Below you will find ionisation energy and electron affinity of 15 films that contain oxygen. The numbers come from HSE06@PBE calculations run in GPAW. Before these calculations, the structures were relaxed with a different method, PBEsol.

| crystal | crystal structure | film | ionisation energy (eV) | electron affinity (eV) |
|---|---|---|---|---|
| MgTaNbO6(100) | P-42_1m | 4.7 Å | 9.24 | 4.19 |
| GeSnO4(001) | P2_1/c | 9.8 Å | 8.82 | 6.53 |
| In2Si2O7(110) | C2/m | 10.4 Å | 8.68 | 4.53 |
| HfSiO4(010) | Cmmm | 16.3 Å | 8.35 | 5.01 |
| Zr3Ge2O10(001) | – | 8 Å, Ge at the surface | 8.30 | 3.89 |
| LaNbO4(001) | I4_1/a | 11.5 Å | 8.05 | 2.13 |
| ZrO2(101) | P4_2/nmc | 11.8 Å | 8.00 | 2.27 |
| SnO2(001) | rutile | 9.6 Å | 7.98 | 5.73 |
| ZnCdO2(100) | Pmn2_1 | 6.8 Å | 7.24 | 4.83 |
| Y2TeO6(10-11) | R-3 | 4.9 Å | 7.12 | 2.44 |
| MgCd2O3(11-20) | P3m1 | 6.9 Å | 6.86 | 4.50 |
| SrSO3(010) | P2_1/m | 10.5 Å | 6.83 | 1.38 |
| MgBeO2(11-20) | P3m1 | 7.5 Å | 6.66 | 1.64 |
| Ba2LaTaO6(010) | C2/m | 6.1 Å | 5.70 | 2.00 |
| LaSO(110) | Cmce | 5.4 Å | 4.60 | 1.38 |

For ionisation energy, the range runs from 4.60 eV for LaSO(110) up to 9.24 eV for MgTaNbO6(100). In most cases a higher ionisation energy goes along with a larger electron affinity. The trend breaks for MgTaNbO6(100) and SnO2(001). With 9.24 eV against 7.98 eV, the ionisation energy of MgTaNbO6(100) is higher, while its electron affinity of 4.19 eV is smaller than the 5.73 eV of SnO2(001). The ionisation energy hardly differs between ZrO2(101) (8.00 eV) and SnO2(001) (7.98 eV), while the electron affinity clearly does (2.27 eV and 5.73 eV).